Below are 13 chromium vacancies. Their defect formation energy, outward shift of the neighbours and maximum shift of a host atom were calculated using r2SCAN as implemented in the unnamed plane-wave code.

```
crystal     crystal structure                                      defect  defect formation energy (eV)  mean outward shift of neighbours (Å)  max. shift of a host atom (Å)
MgMnCr4Se8              F-43m                Cr vacancy, cell of 27 atoms                         4.168                                  0.09                           0.12
CrMo3N4                 P-6m2                Cr vacancy, cell of 31 atoms                         1.234                                  0.06                           0.21
NaCrS2                   R-3m                Cr vacancy, cell of 27 atoms                         5.488                                  0.16                           0.17
Cr2FeS4                spinel                Cr vacancy, cell of 27 atoms                         3.267                                  0.09                           0.14
MnCr2O4                spinel                Cr vacancy, cell of 27 atoms                         5.600                                  0.22                           0.30
CrB                      Cmcm                Cr vacancy, cell of 23 atoms                         2.260                                 −0.04                           0.05
Nb2Cr2CN               P2_1/m  Cr vacancy (next to 1 C), cell of 23 atoms                         3.103                                 −0.02                           0.09
TaCr3Ag2S8               R-3m                Cr vacancy, cell of 27 atoms                         4.582                                  0.12                           0.25
NbCr2             cubic Laves                Cr vacancy, cell of 23 atoms                         2.910                                 −0.07                           0.07
Cr2CdS4                spinel                Cr vacancy, cell of 27 atoms                         5.588                                  0.13                           0.16
HfCr2                P6_3/mmc  Cr vacancy (site 1 of 2), cell of 35 atoms                         3.579                                 −0.02                           0.07
LiCr3O8                  Pnnm  Cr vacancy (4-fold site), cell of 47 atoms                         9.290                                 −0.15                           1.07
TiCrC2                   R-3m                Cr vacancy, cell of 27 atoms                         4.495                                  0.03                           0.09
```

The maximum shift of a host atom generally follows the defect formation energy: where one is higher, the other is usually larger. Not every pair fits. The Cr vacancy in TiCrC2 has a defect formation energy of 4.495 eV and the Cr vacancy in CrMo3N4 one of 1.234 eV, yet the maximum shift of a host atom of the Cr vacancy in TiCrC2 (0.09 Å) is smaller than that of the Cr vacancy in CrMo3N4 (0.21 Å). At the top end, the Cr vacancy in LiCr3O8 reaches a maximum shift of a host atom of 1.07 Å, and at the bottom end the Cr vacancy in CrB has 0.05 Å.